## Net spin moments per atom of crystals that contain manganese: calculated values

Below are 9 crystals that contain manganese. Their net spin moments per atom were computed at the PBEsol+U level with SIESTA. All crystal structures had been optimized with PBE before the calculations. The mean atomic masses require no calculation. They are taken from the formulas.

| crystal | net moment per atom (μB) | mean atomic mass (u) |
|---|---|---|
| MnNi6O8 (R-3m) | 0.20 | 35.67 |
| MnZnF4 (P4/mmm) | 0.83 | 32.72 |
| LiNbMnO4 (P4_322) | 0.71 | 31.25 |
| Ti2MnZnO6 (R3) | 0.50 | 31.20 |
| NaMnAsO4 (Pnma) | 0.71 | 30.98 |
| MnO2 (P4_2nm) | 0.00 | 28.98 |
| CaMnF4 (I4/mcm) | 0.83 | 28.50 |
| MgMnF4 (P4/mmm) | 0.83 | 25.87 |
| NaMnF4 (P2_1/c) | 0.67 | 25.65 |

We now average the net spin moment per atom over two groups. For the 5 crystals that contain oxygen, the mean is 0.42 μB. For all others it is 0.79 μB. Sorting by the mean atomic mass does not put the net spin moment per atom in any clear order. The two quantities appear unrelated here. Calculations of this kind do not tell us whether all of these crystals can be made. Some of them exist only on paper.